Distance to the site's neighbours and change in volume per atom of tungsten-doped crystals

The table below lists the distance to the site's neighbours and change in volume per atom of 12 tungsten-doped crystals, all calculated with PBEsol in VASP.

```json
[
  {"crystal": "Li", "crystal structure": "hcp", "defect": "W-doped, cell of 48 atoms", "mean distance to neighbours (Å)": 2.84, "change in volume (%)": -3.5},
  {"crystal": "ZrCr2", "crystal structure": "cubic Laves", "defect": "W-doped, cell of 24 atoms", "mean distance to neighbours (Å)": 2.91, "change in volume (%)": -1.7},
  {"crystal": "ZrV2", "crystal structure": "cubic Laves", "defect": "W-doped, cell of 24 atoms", "mean distance to neighbours (Å)": 2.96, "change in volume (%)": -1.7},
  {"crystal": "TiTaSi4", "crystal structure": "Amm2", "defect": "W-doped, cell of 30 atoms", "mean distance to neighbours (Å)": 2.68, "change in volume (%)": -0.5},
  {"crystal": "TiTaC2", "crystal structure": "R-3m", "defect": "W-doped, cell of 28 atoms", "mean distance to neighbours (Å)": 2.17, "change in volume (%)": 0.1},
  {"crystal": "AlRu2Mo", "crystal structure": "Heusler", "defect": "W-doped, cell of 32 atoms", "mean distance to neighbours (Å)": 2.61, "change in volume (%)": 0.1},
  {"crystal": "TiCo", "crystal structure": "CsCl type", "defect": "W-doped, cell of 32 atoms", "mean distance to neighbours (Å)": 2.59, "change in volume (%)": 0.1},
  {"crystal": "TiMoN2", "crystal structure": "P-6m2", "defect": "W-doped, cell of 36 atoms", "mean distance to neighbours (Å)": 2.12, "change in volume (%)": 0.4},
  {"crystal": "K2MoCl6", "crystal structure": "Fm-3m", "defect": "W-doped, cell of 36 atoms", "mean distance to neighbours (Å)": 2.34, "change in volume (%)": 0.4},
  {"crystal": "VAlC2", "crystal structure": "P3m1", "defect": "W-doped, +2% biaxial strain in the (0001) plane, cell of 32 atoms", "mean distance to neighbours (Å)": 2.04, "change in volume (%)": 0.8},
  {"crystal": "TaVO5", "crystal structure": "Pnma", "defect": "W-doped, cell of 28 atoms", "mean distance to neighbours (Å)": 1.78, "change in volume (%)": 2.0},
  {"crystal": "HfTi2VO8", "crystal structure": "Pm", "defect": "W-doped, cell of 24 atoms", "mean distance to neighbours (Å)": 1.90, "change in volume (%)": 2.8}
]
```

The change in volume per atom is largest for W-doped HfTi2VO8, at 2.8 %, and smallest for W-doped Li, at -3.5 %. As a rule, though not without exceptions, the crystals whose change in volume per atom is larger are those whose distance to the site's neighbours is smaller. Contrary to this tendency, W-doped ZrV2 has a larger change in volume per atom than W-doped Li (-1.7 % against -3.5 %), while its distance to the site's neighbours is larger (2.96 Å against 2.84 Å). The 4 crystals that contain vanadium have a mean change in volume per atom of 1.0 %, while the others average -0.6 %.